# Results for crystals that contain platinum: net spin moment per atom and mean nearest-neighbour distance

This table covers 11 crystals that contain platinum. Their net spin moment per atom and mean nearest-neighbour distance come from r2SCAN calculations run in the unnamed plane-wave code.

| crystal | net moment per atom (μB) | mean nearest-neighbour distance (Å) |
|---|---|---|
| FePd4Pt3 (I4/mmm) | 0.7 | 2.7494 |
| CoNiPt2 (P4/mmm) | 1.0 | 2.6383 |
| Co2Ni5Pt (I4/mmm) | 1.0 | 2.5190 |
| LaGdPt2Bi2 (P-4m2) | 1.2 | 2.9501 |
| Fe3Ni8Pt (Pmmm) | 1.3 | 2.4890 |
| VPt (CsCl type) | 1.3 | 2.6958 |
| MnCoPtGe (F-43m) | 1.5 | 2.6128 |
| DyPtBi (half-Heusler) | 1.6 | 2.9080 |
| Mn3AlPt4 (Im-3m) | 1.7 | 2.6850 |
| Fe4CoNi2Pt (P4/mmm) | 1.9 | 2.5078 |
| GdPtSb (half-Heusler) | 2.3 | 2.8706 |

Sorting by the mean nearest-neighbour distance leaves the net spin moment per atom without a clear pattern. Of all entries, GdPtSb reaches the largest net spin moment per atom (2.3 μB) and FePd4Pt3 the smallest (0.7 μB).

Not all of these crystals are necessarily makeable, and calculations like these cannot tell. Some exist only on paper.